## Calculated values of minimum optical phonon frequency and mean nearest-neighbour distance for crystals that contain oxygen

For 15 crystals that contain oxygen, the following table gives the minimum optical phonon frequency and mean nearest-neighbour distance. These values come from calculations with r2SCAN, carried out in the unnamed plane-wave code. The mean atomic mass given in the table is not a result of the calculations but follows directly from the chemical formula.

```
crystal            structure  mean atomic mass (u)  min. optical phonon at Γ (cm⁻¹)  mean nearest-neighbour distance (Å)
MgPb3O4               P4/mmm                  88.7                           -353.3                                 2.23
CoAsO3                  P4mm                  36.4                           -308.4                                 1.89
SrZrAl2O6                R32                  32.9                           -220.3                                 1.96
CaZrO3      cubic perovskite                  35.9                           -172.5                                 2.23
Na2TaNbO6             P4/mmm                  41.6                           -163.0                                 2.14
BaCaHfTiO6             F-43m                  50.0                           -160.0                                 2.15
In2O3                  P-4m2                  55.5                           -105.3                                 2.19
HfTiPb2O6               Amm2                  73.7                            -50.7                                 2.03
Y2Ti2O7                Fd-3m                  35.0                             34.4                                 2.02
Ba2CuO2F                R-3m                  64.9                             49.0                                 2.23
BiO2                    C2/c                  80.3                             55.8                                 2.11
LaSO                    Cmce                  62.3                            105.9                                 2.29
Y2O3                     R3m                  45.2                            107.2                                 2.21
KLaRu2O6                Amm2                  47.6                            107.3                                 2.08
LuPO4               I4_1/amd                  45.0                            120.1                                 1.66
```

For this set of crystals, the minimum optical phonon frequency and the mean atomic mass vary largely independently of one another. The two ends of the table in minimum optical phonon frequency are LuPO4, with 120.1 cm⁻¹, and MgPb3O4, with -353.3 cm⁻¹, the former having the highest minimum optical phonon frequency and the latter the lowest minimum optical phonon frequency. In reading the phonon frequencies below, keep in mind that a negative value is the usual way of writing an imaginary one, which means that the structure cannot be stable in this form.